### Table of calculated defect formation energy and maximum shift of a host atom: point defects in crystals that contain oxygen

The following table gives the defect formation energy and maximum shift of a host atom of 10 point defects in crystals that contain oxygen, as calculated in MACE with MACE-MPA-0+D3(BJ).

```json
[
  {"crystal": "BaTiO3", "crystal structure": "P4mm", "defect": "Ba vacancy, cell of 29 atoms", "defect formation energy (eV)": 8.9, "max. shift of a host atom (Å)": 0.10},
  {"crystal": "MgZnSn2O6", "crystal structure": "R3", "defect": "Sn vacancy (site 1 of 2), cell of 39 atoms", "defect formation energy (eV)": 9.9, "max. shift of a host atom (Å)": 0.24},
  {"crystal": "BaP2H4O4", "crystal structure": "Ccce", "defect": "Ba vacancy, cell of 43 atoms", "defect formation energy (eV)": 7.8, "max. shift of a host atom (Å)": 0.62},
  {"crystal": "Ba2ZrHfO6", "crystal structure": "P4/mmm", "defect": "Ba vacancy, cell of 29 atoms", "defect formation energy (eV)": 8.5, "max. shift of a host atom (Å)": 0.15},
  {"crystal": "ZrHfSi2O8", "crystal structure": "I-4m2", "defect": "O vacancy (site 2 of 2), cell of 35 atoms", "defect formation energy (eV)": 5.8, "max. shift of a host atom (Å)": 0.20},
  {"crystal": "Ba2TiSnO6", "crystal structure": "Fm-3m", "defect": "Sn vacancy, cell of 39 atoms", "defect formation energy (eV)": 9.7, "max. shift of a host atom (Å)": 0.09},
  {"crystal": "MgZn2O3", "crystal structure": "Cmc2_1", "defect": "O vacancy (next to 4 Zn), cell of 23 atoms", "defect formation energy (eV)": 4.4, "max. shift of a host atom (Å)": 0.30},
  {"crystal": "Si3GeO8", "crystal structure": "C2/m", "defect": "Si vacancy (site 2 of 2), cell of 35 atoms", "defect formation energy (eV)": 13.9, "max. shift of a host atom (Å)": 0.13},
  {"crystal": "Sc2GaInO6", "crystal structure": "R3", "defect": "Cu interstitial, cell of 41 atoms", "defect formation energy (eV)": 2.9, "max. shift of a host atom (Å)": 0.36},
  {"crystal": "TaInO4", "crystal structure": "P2/c", "defect": "In-on-Ta antisite, cell of 24 atoms", "defect formation energy (eV)": 8.4, "max. shift of a host atom (Å)": 0.25}
]
```

The maximum shift of a host atom ranges from 0.09 Å for the Sn vacancy in Ba2TiSnO6 to 0.62 Å for the Ba vacancy in BaP2H4O4. In most cases, a larger maximum shift of a host atom goes together with a lower defect formation energy. Comparing the Sn vacancy in MgZnSn2O6 with the Ba vacancy in BaTiO3 shows an exception. The maximum shift of a host atom of the Sn vacancy in MgZnSn2O6 is larger (0.24 Å against 0.10 Å), while its defect formation energy is higher (9.9 eV against 8.9 eV).

The energies listed assume neutral defects and atoms exchanged with the pure elements.